## Calculated maximum atomic spin moment, change in volume per atom and distance to the site's neighbours of point defects in crystals that contain indium

This table summarises the maximum atomic spin moment, change in volume per atom and distance to the site's neighbours of 6 point defects in crystals that contain indium. Each value comes from a PBEsol calculation run in VASP 6.6.1.

```
crystal,crystal structure,defect,max. spin moment of an atom (μB),change in volume (%),mean distance to neighbours (Å)
ScAlGaInO6,R3,"Mg-doped, cell of 40 atoms",0.1,-1.0,2.143
Y2ScInO6,R3,12.5% Zn,0.1,-1.4,2.180
AlGaIn2O6,R3,"Pb-doped, cell of 40 atoms",0.2,1.5,2.332
InAgO2,R-3m,"P-doped, cell of 28 atoms",0.2,3.8,2.436
Cs2LiInCl6,Fm-3m,16.7% O,0.6,-5.3,2.012
InFeNi6,P4/mmm,4.17% Co,2.8,0.0,2.598
```

The distance to the site's neighbours ranges from 2.012 Å for Cs2LiInCl6 with 16.7% O to 2.598 Å for InFeNi6 with 4.17% Co. As a rule, though not in every case, the distance to the site's neighbours is larger where the change in volume per atom is larger. Compare Mg-doped ScAlGaInO6 with Y2ScInO6 with 12.5% Zn: the former has the larger change in volume per atom, at -1.0 % against -1.4 %, but its distance to the site's neighbours of 2.143 Å is smaller than the 2.180 Å of Y2ScInO6 with 12.5% Zn.